### Band gaps of crystals of space group I-42m

Here we look at 9 crystals of space group I-42m. Their band gaps were calculated in VASP with revTPSS, and the table below shows the results. The crystal structures used here had been relaxed beforehand with r2SCAN. Keep in mind that the mean atomic mass needs no calculation at all: the formula alone determines it.

```
crystal     mean atomic mass (u)  band gap (eV)
LaAl2BiO6                  49.78            2.6
NbV8MoSi6                  47.81            0.0
ZrTi3O8                    30.23            2.7
InAgSi2O6                  37.49            0.2
ZnAg2SnS4                  66.01            0.4
CdAg2SnTe4                119.66            0.0
CoCu2SnSe4                 77.58            0.0
In2HgTe4                  134.38            0.6
MgAg2GeSe4                 78.57            0.4
```

For this set of crystals, the mean atomic mass neither rises nor falls in any recognisable way with the band gap. Grouping the crystals gives the following means for the band gap: 1.8 eV for the 3 that contain oxygen, and 0.2 eV for the remainder.